Computed effective electron mass and volume per atom of crystals of space group Cmc2_1

For 8 crystals of space group Cmc2_1, the effective electron mass and volume per atom given here were computed with rev-vdW-DF2, using VASP.

```
crystal,electron mass (mₑ),volume per atom (Å³)
Sn4Te3S,0.177,30.62
ZnSnO2,0.228,13.77
CdSnO2,0.239,15.31
SnPbO2,0.280,18.24
GeSnS2,0.306,23.24
HBr,0.371,21.92
GeO,0.383,15.07
IF3,2.940,17.29
```

Within this table there is no discernible connection between the volume per atom and the effective electron mass. Separating out the 5 crystals that contain tin gives a mean effective electron mass of 0.246 mₑ for that group and 1.231 mₑ for the remainder. The effective electron mass ranges from 0.177 mₑ for Sn4Te3S to 2.940 mₑ for IF3.